Listed here are 7 films that contain iodine with their electron affinity, minimum direct gap and ionisation energy, each obtained from an HSE06 calculation in VASP 6.6.1. Before these calculations, all structures were relaxed with PBE.

```
crystal	crystal structure	film	electron affinity (eV)	minimum direct gap (eV)	ionisation energy (eV)
Sr2H3I(11-20)	P-3m1	10.6 Å	1.05	3.098	4.1
CsI(110)	CsCl type	13.2 Å	1.37	4.277	5.6
K2IBr(110)	P4/mmm	14.8 Å	1.68	4.300	6.0
Li2ICl(11-20)	R-3m	8.0 Å	1.82	4.894	6.7
LiI(10-10)	wurtzite	7.9 Å	1.88	5.445	7.3
Na3ICl2(11-20)	P-3m1	8.5 Å	1.99	4.375	6.4
BiSeI(010)	Pnma	4.2 Å	3.79	2.813	6.6
```

For electron affinity, the range runs from 1.05 eV for Sr2H3I(11-20) up to 3.79 eV for BiSeI(010). Crystals with a larger electron affinity mostly have a higher ionisation energy as well, though not in every case. For Na3ICl2(11-20) and Li2ICl(11-20), things go the other way: Na3ICl2(11-20) leads in electron affinity with 1.99 eV against 1.82 eV, but its ionisation energy is lower, at 6.4 eV compared with 6.7 eV.